For 9 films that contain lead, the table gives the minimum direct gap, electron affinity and mean nearest-neighbour distance that PBE calculations in GPAW yield.

```
crystal	crystal structure	film	minimum direct gap (eV)	electron affinity (eV)	mean nearest-neighbour distance (Å)
Ge2SnPb(11-20)	P3m1	4.5 Å	0.374	4.2	2.6825
MgSnPb4S6(110)	P2/m	10.8 Å	0.668	4.0	2.6919
GePbSe2(110)	P4/mmm	14.9 Å	0.426	3.9	2.8126
SnPbTeSe(11-20)	R3m	8.9 Å	0.897	3.8	2.8668
ZrTiPb2O6(010)	Amm2	4.0 Å	1.577	3.4	1.9829
SnPbSeS(11-20)	R3m	4.3 Å	1.530	3.3	2.6926
PbClF(11-20)	P6_3/mmc	6.4 Å	3.402	2.9	2.5040
BaPbSeS(11-20)	R3m	6.8 Å	1.194	2.9	2.8092
K2Si2Pb2O7(10-10)	P-3	14.9 Å	3.160	1.6	1.9065
```

Of all entries, Ge2SnPb(11-20) has the largest electron affinity, at 4.2 eV, and K2Si2Pb2O7(10-10) the smallest electron affinity, at 1.6 eV. Crystals with a larger minimum direct gap mostly have a smaller electron affinity. Compare ZrTiPb2O6(010) with BaPbSeS(11-20): the minimum direct gap is 1.577 eV for ZrTiPb2O6(010) and 1.194 eV for BaPbSeS(11-20), while the electron affinity is 3.4 eV and 2.9 eV. So the crystal with the larger minimum direct gap here has the larger electron affinity. The 4 crystals that contain tin have a mean electron affinity of 3.8 eV, the others a mean of 2.9 eV.